We ran optB88-vdW calculations in SIESTA 5.4.2 for 6 crystals of space group R3m that contain selenium. The table shows the resulting band gaps. All crystal structures had been relaxed with PBE+D3(BJ) before these calculations. The column with mean atomic mass needs no calculation. The formula fixes it.

```
crystal      band gap (eV)  mean atomic mass (u)
Na2Ga2TeSe3          0.000                  68.7
GaInTeSe2            0.000                  94.0
GaInSe2              0.306                  85.6
InBiTeSe2            0.456                 121.9
NaGaSeS              0.000                  50.9
ScSb3Te3Se3          0.183                 103.0
```

For the 3 crystals that contain indium, the band gap averages 0.254 eV. The remaining crystals average 0.061 eV. In most cases, the crystal with the larger band gap also has the higher mean atomic mass. Not all crystals follow this. GaInSe2 has a larger band gap than GaInTeSe2, 0.306 eV against 0.000 eV. Its mean atomic mass, 85.6 u, is still lower than the 94.0 u of GaInTeSe2.